Crystals that contain chlorine: band gap and formation energy

With SIESTA, the band gap and formation energy were computed at the PBE level for 17 crystals that contain chlorine, which are collected in the following table.

```
crystal      structure  band gap (eV)  formation energy (eV/atom)
K2OsBrCl5         I4mm           0.00                       -1.41
Y4BrCl3O4         I4mm           4.96                       -3.19
Ca6As3BrCl2       P31m           2.02                       -1.75
Cu2SiP2Cl2        Fmm2           0.44                       -0.18
Hf2Si2PCl         P4mm           0.00                       -0.85
CuAg2Br2Cl        P3m1           0.23                       -0.45
K2LiScCl6        Fm-3m           3.69                       -2.21
Sr2BN2Cl          R-3m           2.49                       -1.69
Cs2CdPbCl6      P4/mmm           2.05                       -1.70
Na3Ag2Cl5         R-3m           2.85                       -1.37
Li2CuBr2Cl        P3m1           1.96                       -1.34
YW6P4Cl4           P-1           0.00                       -0.33
CsRbZrCl6        F-43m           3.59                       -2.23
K2CdHgCl6       P4/mmm           0.43                       -1.57
Cs4TiGeCl12       R-3m           2.24                       -1.86
Cu2SnP2Cl2        Fmm2           0.00                       -0.18
Zr2Pb2P3Cl3      P-6m2           0.00                       -0.71
```

A mean band gap of 0.09 eV is obtained for the 5 crystals that contain phosphorus, compared with 2.21 eV for the others. The formation energy and the band gap largely run in opposite directions: the larger the band gap, the lower the formation energy in most cases. An exception to this tendency is Cu2SiP2Cl2: its band gap is larger than that of K2OsBrCl5 (0.44 eV against 0.00 eV), yet its formation energy is higher (-0.18 eV/atom against -1.41 eV/atom).